Crystals that contain sodium: maximum zone-centre phonon frequency without LO shift, shear modulus and bulk modulus

The table below lists the calculated maximum zone-centre phonon frequency without LO shift, shear modulus and bulk modulus of 14 crystals that contain sodium, obtained with MACE-MPA-0 in MACE 0.3.16.

| crystal | max. phonon at Γ, no LO shift (cm⁻¹) | shear modulus (GPa) | bulk modulus (GPa) |
|---|---|---|---|
| Na2NbOsO6 (R-3) | 836.3 | 51.88 | 136 |
| NaLaTa2O6 (Fm-3m) | 785.1 | 60.52 | 207 |
| Na6SbAsO8 (P23) | 748.3 | 14.08 | 46 |
| Na2VBiO6 (R3) | 717.4 | 29.10 | 84 |
| Na6S5O (P3) | 668.6 | 12.21 | 27 |
| Na5Au3O4 (I4/mmm) | 542.1 | 30.64 | 53 |
| NaPd2O3 (R-3m) | 469.9 | 14.74 | 50 |
| NaPt2S3 (R-3m) | 323.3 | 12.69 | 41 |
| Na4MgAu (I422) | 233.3 | 7.06 | 16 |
| Na3LiI4 (P-43m) | 225.4 | 2.56 | 13 |
| Na3CuCl4 (P-43m) | 193.8 | 4.68 | 23 |
| Na2MnSnTe4 (Cm) | 167.9 | 8.93 | 26 |
| Na3CuI4 (P-43m) | 143.9 | 3.12 | 16 |
| CsNaCd8Sb6 (Pmmm) | 133.2 | 3.25 | 21 |

Maximum zone-centre phonon frequency without LO shift and shear modulus tend to move together here, a higher maximum zone-centre phonon frequency without LO shift mostly coming with a higher shear modulus. Against the tendency, Na6SbAsO8 combines a higher maximum zone-centre phonon frequency without LO shift than Na5Au3O4 (748.3 cm⁻¹ against 542.1 cm⁻¹) with a shear modulus that is lower (14.08 GPa against 30.64 GPa). Likewise, compare Na6S5O with NaPd2O3. The maximum zone-centre phonon frequency without LO shift of Na6S5O is higher (668.6 cm⁻¹ versus 469.9 cm⁻¹), and still its shear modulus of 12.21 GPa is lower than that of NaPd2O3, which is 14.74 GPa.

Keep in mind that some of these crystals exist only on paper, and calculations like these do not tell us whether all of them can be made.